**Computed lattice parameter b and lattice parameter a for a set of crystals of space group P1 that contain selenium**

This section reports the lattice parameter b and lattice parameter a of 12 crystals of space group P1 that contain selenium. The values were calculated with UPET 0.3.1, using PET-OMat-S+D3(BJ).

| crystal | b (Å) | a (Å) |
|---|---|---|
| Al3InSe4 | 6.53 | 5.620 |
| GeSeS | 6.27 | 6.186 |
| SnSeS | 6.51 | 6.506 |
| Re2MoSe4 | 6.62 | 6.615 |
| Ga2TeSe2 | 6.83 | 6.846 |
| Ga4Te5Se | 7.16 | 7.125 |
| BiSb5Te3Se4S2 | 7.18 | 7.182 |
| Bi3Sb3Te3Se4S2 | 7.22 | 7.207 |
| Mg3Zn5Te2Se6 | 7.97 | 7.952 |
| Mg5Zn3Te2Se6 | 8.04 | 8.026 |
| Mg3ZnTeSe3 | 8.08 | 8.053 |
| Bi6Sb2Te10SeS | 8.63 | 8.630 |

The lattice parameters b roughly follow the lattice parameters a, with the larger lattice parameters b found mostly among the crystals of larger lattice parameter a. Compare GeSeS and Al3InSe4: the lattice parameter a is larger for GeSeS (6.186 Å against 5.620 Å), whereas the lattice parameter b of GeSeS is smaller (6.27 Å against 6.53 Å). This does not follow the tendency.

The smallest lattice parameter b was calculated for GeSeS, 6.27 Å, whereas Bi6Sb2Te10SeS reaches the largest lattice parameter b in the set, 8.63 Å. A mean lattice parameter b of 7.64 Å is obtained for the 8 crystals that contain tellurium, compared with 6.48 Å for the others.